## Crystals that contain bromine, calculated band gap and volume per atom

For 8 crystals that contain bromine, band gap and volume per atom were calculated with PBE using Quantum ESPRESSO 7.5 and are tabulated below. The mean atomic mass requires no calculation, only the formula.

| crystal | structure | band gap (eV) | mean atomic mass (u) | volume per atom (Å³) |
|---|---|---|---|---|
| Mg4CBr4 | I4/mmm | 0.904 | 48 | 20.3 |
| Y4BrCl3O4 | I4mm | 4.891 | 50 | 20.7 |
| NaAgBrCl | R3m | 2.204 | 62 | 24.5 |
| Mg2PBr | P-6m2 | 0.763 | 40 | 25.0 |
| KLaBr4 | R-3m | 3.397 | 83 | 36.3 |
| KSrBr3 | P4/mbm | 3.980 | 73 | 39.8 |
| Cs4BaBr6 | R-3c | 4.286 | 104 | 47.6 |
| Cs2IBr | R-3m | 3.876 | 118 | 55.2 |

The volume per atom ranges from 20.3 Å³ for Mg4CBr4 to 55.2 Å³ for Cs2IBr. A larger volume per atom tends to go with a higher mean atomic mass, with some exceptions. The trend does not hold for Mg2PBr and Y4BrCl3O4. Mg2PBr has the larger volume per atom, 25.0 Å³ against 20.7 Å³, but its mean atomic mass is lower, 40 u against 50 u.